## Calculated minimum direct gap and electron affinity for single layers that contain chlorine

Listed below are minimum direct gap and electron affinity of 12 single layers that contain chlorine. All values were calculated with HSE06@PBE using GPAW. All calculations use structures relaxed with PBEsol.

```
crystal	minimum direct gap (eV)	electron affinity (eV)
ZnSiCl6	5.362	3.176
BiClO	4.758	4.232
PbCl2	4.681	3.945
LiBiCl4	4.134	4.212
ZnGeCl6	4.054	4.660
ZnHgCl4	4.016	4.302
KBiCl4	3.878	4.404
HgGeCl6	3.798	4.626
CaGeBr5Cl	2.947	5.122
GaClO	2.771	6.453
CdBiS2Cl	2.150	4.370
CdBiSe2Cl	1.461	4.713
```

As a rule, though not in every case, the crystals with a larger minimum direct gap have a smaller electron affinity. The tendency fails for ZnGeCl6 and CdBiS2Cl: minimum direct gap 4.054 eV against 2.150 eV, electron affinity 4.660 eV against 4.370 eV. The crystal with the larger minimum direct gap, ZnGeCl6, has the larger electron affinity. The electron affinity is largest for GaClO and smallest for ZnSiCl6.